This table contains calculated minimum direct gaps for 6 crystals that contain scandium. Method: TPSS. Program: VASP. Lattice parameters and atomic positions come from an earlier relaxation with HSE06. Mean atomic mass: obtained from the formula, not computed.

\begin{tabular}{lrrr}
\hline
crystal & structure & minimum direct gap (eV) & mean atomic mass (u) \\
\hline
ScTiO3 & Pmn2\_1 & 0.43 & 28.16 \\
Sc2Ge2O7 & C2/m & 4.79 & 31.56 \\
ScGaO3 & Pmn2\_1 & 3.15 & 32.54 \\
YScO3 & Pmn2\_1 & 2.38 & 36.37 \\
ScInO3 & Pmn2\_1 & 2.64 & 41.55 \\
Sc2SeC & R3m & 0.79 & 45.22 \\
\hline
\end{tabular}

The largest minimum direct gap in the table belongs to Sc2Ge2O7 (4.79 eV), the smallest minimum direct gap to ScTiO3 (0.43 eV). In this set, the minimum direct gap shows no clear dependence on the mean atomic mass.